Calculated quantities: volume per atom and band gap. Set: 6 crystals of space group P2_1/m that contain sulfur. Method: r2SCAN+D3(BJ). Program: VASP. The mean atomic mass follows from the chemical formula and is therefore not an output of the calculations.

| crystal | volume per atom (Å³) | mean atomic mass (u) | band gap (eV) |
|---|---|---|---|
| SnSeS | 24.704 | 77 | 1.07 |
| ZrS3 | 20.779 | 47 | 1.45 |
| HfS3 | 20.230 | 69 | 1.44 |
| TiS3 | 18.381 | 36 | 0.52 |
| ReWS4 | 18.307 | 83 | 0.00 |
| ReMoS4 | 18.137 | 68 | 0.00 |

In the series TiS3 0.52 eV, ZrS3 1.45 eV, HfS3 1.44 eV, one element is replaced by the next one down its group at each step. The band gap does not change monotonically along it. In general, where the band gap is larger, the volume per atom is larger too. Compare ZrS3 (band gap 1.45 eV, volume per atom 20.779 Å³) with SnSeS (band gap 1.07 eV, volume per atom 24.704 Å³). Here the crystal with the larger band gap has the smaller volume per atom.